# Crystals of two elements: elastic constant C11, Poisson's ratio and volume per atom

Listed here are 11 crystals of two elements together with their elastic constant C11, Poisson's ratio and volume per atom. The calculations used PET-OMat-S as implemented in UPET.

```json
[
  {"crystal": "Co2Cu (I4/mmm)", "C11 (GPa)": 289.5, "Poisson's ratio": 0.311, "volume per atom (Å³)": 11.2},
  {"crystal": "MnPt4 (I4/mmm)", "C11 (GPa)": 283.0, "Poisson's ratio": 0.327, "volume per atom (Å³)": 15.2},
  {"crystal": "Mn3Co (P4/mmm)", "C11 (GPa)": 268.8, "Poisson's ratio": 0.307, "volume per atom (Å³)": 11.9},
  {"crystal": "ScPt5 (P6/mmm)", "C11 (GPa)": 266.0, "Poisson's ratio": 0.337, "volume per atom (Å³)": 17.9},
  {"crystal": "ZnPd (P4/mmm)", "C11 (GPa)": 203.5, "Poisson's ratio": 0.336, "volume per atom (Å³)": 14.5},
  {"crystal": "Cu7Rh (P-6m2)", "C11 (GPa)": 195.4, "Poisson's ratio": 0.406, "volume per atom (Å³)": 13.4},
  {"crystal": "Al7Pd3 (Im-3m)", "C11 (GPa)": 183.2, "Poisson's ratio": 0.332, "volume per atom (Å³)": 16.9},
  {"crystal": "MnAl3 (Cu3Au type)", "C11 (GPa)": 174.2, "Poisson's ratio": 0.259, "volume per atom (Å³)": 14.5},
  {"crystal": "TbBi (rock salt)", "C11 (GPa)": 126.1, "Poisson's ratio": 0.288, "volume per atom (Å³)": 32.1},
  {"crystal": "In3Sn (I4/mmm)", "C11 (GPa)": 40.3, "Poisson's ratio": 0.437, "volume per atom (Å³)": 27.7},
  {"crystal": "Tl2Te5 (I4/m)", "C11 (GPa)": 29.0, "Poisson's ratio": 0.249, "volume per atom (Å³)": 37.4}
]
```

No clear trend links elastic constant C11 to Poisson's ratio in this set.